**Calculated shear modulus, maximum zone-centre phonon frequency without LO shift and volume per atom of crystals of space group Pm that contain germanium**

I used MACE with MACE-MPA-0 to calculate the shear modulus, maximum zone-centre phonon frequency without LO shift and volume per atom of 10 crystals of space group Pm that contain germanium. The table collects the results.

| crystal | shear modulus (GPa) | max. phonon at Γ, no LO shift (cm⁻¹) | volume per atom (Å³) |
|---|---|---|---|
| ZrTi3Si3Ge | 84.0 | 389.60 | 15.859 |
| V4Ni4Si3Ge | 78.7 | 369.06 | 12.405 |
| Ni3RuSi3Ge | 77.4 | 382.22 | 12.952 |
| PtIrSiGe | 73.0 | 367.64 | 15.550 |
| Pd3PtSi2Ge2 | 50.0 | 313.81 | 15.661 |
| Ni3PdGe4 | 48.3 | 250.05 | 14.425 |
| Pd2Pt2SiGe3 | 45.8 | 325.50 | 16.203 |
| Ni3Pt3Si2Ge | 41.8 | 384.65 | 13.434 |
| Ti5Ni4Pt4Ge3 | 37.5 | 267.00 | 14.616 |
| Hf2GeN4 | 37.3 | 699.63 | 14.956 |

I see no clear relation between the volume per atom and the shear modulus in this table. I would point to PtIrSiGe and Pd3PtSi2Ge2, whose volume per atom is 15.550 Å³ and 15.661 Å³, nearly the same, while the shear modulus is 73.0 GPa for PtIrSiGe and 50.0 GPa for Pd3PtSi2Ge2. The 5 crystals that contain nickel have a mean volume per atom of 13.566 Å³, the others one of 15.646 Å³. I cannot tell from these calculations whether every crystal listed here can be made. Some are known only on paper.